For 14 crystals of space group R-3m, the table reports the minimum optical phonon frequency, elastic constant C33 and maximum zone-centre phonon frequency without LO shift as calculated with PET-OMat-S in UPET.

| crystal | min. optical phonon at Γ (cm⁻¹) | C33 (GPa) | max. phonon at Γ, no LO shift (cm⁻¹) |
|---|---|---|---|
| Na3CuI4 | −52.46 | 35.4 | 178.69 |
| SiC | 237.40 | 691.9 | 952.34 |
| Al2PN | 207.26 | 291.2 | 473.42 |
| Ge5Te3Se2 | −102.60 | 68.3 | 184.84 |
| ZrSiS4 | −207.78 | 80.3 | 412.53 |
| SrHfN2 | 77.42 | 321.6 | 588.60 |
| Pb2TeSe | 21.22 | 57.5 | 119.44 |
| Nb3Al4C6 | 89.95 | 376.1 | 784.64 |
| NiCuTe2 | 67.78 | 99.5 | 181.45 |
| Fe5Co3Pt2 | 63.13 | 288.0 | 249.28 |
| ZnAlGa | 24.95 | 84.0 | 236.95 |
| Co3Rh | 92.66 | 369.8 | 253.47 |
| Y4MgScRu2 | −61.07 | 85.8 | 250.91 |
| ZrNiSi4 | 125.51 | 259.4 | 395.75 |

As a rule, the minimum optical phonon frequency is higher where the elastic constant C33 is higher, with some exceptions. One exception involves ZrSiS4 and Na3CuI4. The elastic constant C33 of ZrSiS4 (80.3 GPa) exceeds that of Na3CuI4 (35.4 GPa), while its minimum optical phonon frequency (−207.78 cm⁻¹) is lower than that of Na3CuI4 (−52.46 cm⁻¹).

Likewise, SrHfN2 has a higher elastic constant C33 than ZrNiSi4 (321.6 GPa against 259.4 GPa) and still a lower minimum optical phonon frequency (77.42 cm⁻¹ against 125.51 cm⁻¹). The minimum optical phonon frequency ranges from −207.78 cm⁻¹ for ZrSiS4 to 237.40 cm⁻¹ for SiC. In the phonon table, a minus sign denotes an imaginary frequency. The presence of one means that the structure does not remain stable in this form.